Table of minimum direct gap and volume per atom for crystals that contain silicon

For 7 crystals that contain silicon, the table gives the minimum direct gap and volume per atom as calculated with r2SCAN in the unnamed code. Mean atomic mass is fixed by the formula and is not a result of the calculations.

\begin{tabular}{lrrrr}
\hline
crystal & structure & minimum direct gap (eV) & volume per atom (Å³) & mean atomic mass (u) \\
\hline
Tl2SiF6 & Fm-3m & 5.37 & 16.71 & 61 \\
TiFe2Si & Heusler & 0.84 & 11.24 & 47 \\
Si3N4 & P31c & 5.40 & 10.45 & 20 \\
TiSi5C6 & P3m1 & 1.73 & 10.78 & 22 \\
ZnSiN2 & Pna2\_1 & 4.15 & 10.27 & 30 \\
SnSiO4 & C222\_1 & 3.72 & 16.10 & 35 \\
HfTiSi2O8 & Immm & 1.85 & 9.62 & 34 \\
\hline
\end{tabular}

- At 5.40 eV, the minimum direct gap of Si3N4 is the largest in the table. At 0.84 eV, that of TiFe2Si is the smallest.
- No clear trend connects minimum direct gap with mean atomic mass in this table.
- Compare Tl2SiF6 and Si3N4: nearly equal minimum direct gap (5.37 eV, 5.40 eV), clearly different mean atomic mass (61 u, 20 u).
- The minimum direct gap averages 1.47 eV among the 3 crystals that contain titanium and 4.66 eV among the rest.